Below are EAM values of minimum optical phonon frequency, mean nearest-neighbour distance, lattice parameter b and maximum zone-centre phonon frequency without LO shift for 6 crystals of space group Immm that contain palladium, all calculated with LAMMPS 22 Jul 2025.

```
crystal  min. optical phonon at Γ (cm⁻¹)  mean nearest-neighbour distance (Å)  b (Å)  max. phonon at Γ, no LO shift (cm⁻¹)
Ni4Pd                                 94                                 2.49   3.54                                 284.6
Co4Pd                                 93                                 2.51   3.56                                 284.4
Ni5Pd2                                68                                 2.52   3.56                                 278.9
Ni2Pd                                138                                 2.56   3.60                                 244.0
Pd3Pt2                                67                                 2.73   3.91                                 196.1
AuPd2                                 89                                 2.79   3.95                                 167.0
```

The mean nearest-neighbour distance is largest for AuPd2, at 2.79 Å, and smallest for Ni4Pd, at 2.49 Å. In this set, maximum zone-centre phonon frequency without LO shift and mean nearest-neighbour distance rank the crystals in exactly opposite order.